Mean nearest-neighbour distance and lattice parameter c for a set of crystals of space group P-42m

I calculated mean nearest-neighbour distance and lattice parameter c for 8 crystals of space group P-42m with SCAN, using VASP 6.6.1. The results are collected in the table below.

```
crystal    mean nearest-neighbour distance (Å)  c (Å)
GeSnPb6                                 2.8467   6.75
Mg4Te2SeS                               2.5751   6.09
Si5Sn2Pb                                2.4770   5.87
Si5GeSn2                                2.4381   5.76
Si6GeSn                                 2.4022   5.61
Si5Sn2C                                 2.1969   5.56
HfSn3O8                                 2.0160   5.32
ScGaB2N4                                1.7342   4.46
```

I find the largest mean nearest-neighbour distance for GeSnPb6 (2.8467 Å) and the smallest for ScGaB2N4 (1.7342 Å). The order by lattice parameter c and the order by mean nearest-neighbour distance are identical, without exception.